For 10 crystals that contain lanthanum, the table gives the volume per atom and density, as calculated with PET-MAD-S 1.6 in UPET. No calculation is needed for the mean atomic mass, which follows from the formula.

```
crystal              mean atomic mass (u)  volume per atom (Å³)  density (g/cm³)
LaIr3Pb2 (P6/mmm)                     188                 21.11           14.817
LaPt2Si (R-3m)                        139                 20.07           11.522
LaYPt4Sn4 (P4mm)                      148                 22.20           11.095
LaRh2 (cubic Laves)                   115                 18.78           10.160
LaPd2Ge2 (I4/mmm)                      99                 19.27            8.564
LaSn3 (Cu3Au type)                    124                 27.17            7.563
La8Te (P-62m)                         138                 35.61            6.419
CaLaAuSi3 (Amm2)                       77                 21.96            5.799
LaAl2GaSb4 (Cm)                        94                 30.74            5.062
LaCuSbCl (R3m)                         90                 37.18            4.016
```

LaIr3Pb2 has the highest density in the table, 14.817 g/cm³, and LaCuSbCl the lowest, 4.016 g/cm³. The mean atomic mass tends to be higher where the density is higher. Counterexample: LaRh2 and La8Te. Density: 10.160 g/cm³ and 6.419 g/cm³. Mean atomic mass: 115 u and 138 u. So LaRh2 has the higher density and yet the lower mean atomic mass. La8Te is less dense than LaRh2 because its atoms occupy more space (35.61 Å³ against 18.78 Å³ per atom). This outweighs the higher mean atomic mass of La8Te.